Crystals that contain calcium: calculated band gaps

The table lists the band gaps of 13 crystals that contain calcium, calculated with r2SCAN+D3(BJ) in GPAW 26.7.0. Before these calculations, all structures were relaxed with PBEsol. Unlike the other quantities, the mean atomic mass is obtained from the formula rather than from the calculations.

| crystal | band gap (eV) | mean atomic mass (u) |
|---|---|---|
| CaBi2 (Cmcm) | 0.0 | 152.7 |
| Sr3CaSe4 (Pm-3m) | 2.6 | 77.4 |
| SrCa3Se4 (Pm-3m) | 2.5 | 65.5 |
| CaBe2Sb2 (P-3m1) | 0.5 | 60.3 |
| CaSe (rock salt) | 2.5 | 59.5 |
| CaBrF (P4/nmm) | 5.8 | 46.3 |
| CaS (rock salt) | 2.7 | 36.1 |
| Ca4S3O (Pm-3m) | 2.7 | 34.1 |
| Ca2SO (P4/mmm) | 2.8 | 32.1 |
| Ca4SO3 (Pm-3m) | 3.4 | 30.0 |
| CaO (rock salt) | 4.2 | 28.0 |
| CaF2 (fluorite) | 8.1 | 26.0 |
| CaLiAlF6 (P312) | 8.8 | 20.9 |

The band gap ranges from 0.0 eV for CaBi2 to 8.8 eV for CaLiAlF6. Across the table, band gap and mean atomic mass tend to run in opposite directions: crystals with a larger band gap mostly have a lower mean atomic mass. CaBrF and Ca2SO run counter to this trend. The band gap is 5.8 eV for CaBrF and 2.8 eV for Ca2SO, whereas the mean atomic mass is 46.3 u and 32.1 u, so that the mean atomic mass of CaBrF is higher despite its larger band gap. The mean band gap is 7.6 eV among the 3 crystals that contain fluorine and 2.4 eV among the remainder. Along CaO 4.2 eV, CaS 2.7 eV, CaSe 2.5 eV, where one element descends its group in the periodic table, every step lowers the band gap.